The density and volume per atom of the 17 crystals of space group P6mm in the following table are calculated values, obtained with PBE as implemented in VASP 6.6.1. Unlike the other columns, the mean atomic mass is derived from the formula rather than calculated.

| crystal | mean atomic mass (u) | density (g/cm³) | volume per atom (Å³) |
|---|---|---|---|
| Na2Al2O | 23 | 1.76 | 21.9 |
| BeB3N3 | 12 | 1.83 | 10.8 |
| SnH2 | 40 | 3.21 | 20.9 |
| B2P3 | 23 | 3.29 | 11.6 |
| Sc2NF3 | 27 | 3.81 | 11.7 |
| ZnGe2N2 | 48 | 4.80 | 16.5 |
| Ho2BN3 | 64 | 5.40 | 19.6 |
| SiGe3Sn2 | 81 | 5.42 | 24.7 |
| LaYN2 | 64 | 5.44 | 19.5 |
| HoNbSe3 | 99 | 5.48 | 30.0 |
| PbI3 | 147 | 5.62 | 43.4 |
| GeSb2Te4 | 118 | 5.75 | 34.1 |
| SnSe2 | 92 | 5.83 | 26.3 |
| Si3Bi2Te2 | 108 | 5.87 | 30.6 |
| PbH2O3 | 43 | 6.38 | 11.2 |
| Ti2PtTe3 | 112 | 7.88 | 23.6 |
| PrTaH2 | 81 | 9.02 | 14.9 |

At one end of the range stands PbI3, whose volume per atom of 43.4 Å³ is the largest in the table, and at the other end BeB3N3, with 10.8 Å³. There is a general tendency for the mean atomic mass to be higher in crystals whose volume per atom is larger. This is not without exceptions. Na2Al2O, whose volume per atom of 21.9 Å³ is larger than that of PrTaH2 (14.9 Å³), has a mean atomic mass of 23 u, which is lower than the 81 u of PrTaH2. Among the 3 crystals that contain boron, the volume per atom averages 14.0 Å³, whereas the others give a mean of 23.5 Å³.